**Calculated mean nearest-neighbour distance and surface energy for films that contain palladium**

We calculated the mean nearest-neighbour distance and surface energy of 13 films that contain palladium with PET-OMat-S, using UPET, and the results are collected in the table.

| crystal | crystal structure | film | mean nearest-neighbour distance (Å) | surface energy (J/m²) |
|---|---|---|---|---|
| ThPdSn(110) | half-Heusler | 11.9 Å | 2.8518 | 1.21 |
| PdTe2(001) | Pa-3 | 13.4 Å | 2.7340 | 0.22 |
| PdRh(10-11) | R-3m | 4.7 Å | 2.6406 | 1.75 |
| Ni2PdSb4(001) | C2/m | 10.6 Å | 2.5831 | 0.43 |
| ThPd2Si2(100) | I4/mmm | 10.4 Å | 2.5577 | 1.47 |
| PdGe(001) | Pnma | 12.7 Å | 2.5240 | 0.99 |
| Co2Pd(001) | Immm | 7.9 Å | 2.4882 | 2.51 |
| Fe3Co3NiPd2(10-10) | P31m | 15.4 Å | 2.4621 | 1.90 |
| Fe2CoPd(110) | P4/mmm | 3.8 Å | 2.4364 | 1.97 |
| FeCoPd(100) | I4mm | 4.3 Å | 2.4221 | 1.89 |
| Ni3PdSi4(010) | P2_1/m | 8.5 Å | 2.2773 | 1.52 |
| Rb2PdC2(11-20) | P-3m1 | 5.5 Å | 2.0978 | 0.18 |
| Pd2BC2(110) | I4/mmm | 8.2 Å | 1.7145 | 0.81 |

The surface energy spans from 0.18 J/m² for Rb2PdC2(11-20) up to 2.51 J/m² for Co2Pd(001). If we set the surface energy against the mean nearest-neighbour distance, no clear pattern emerges for these crystals.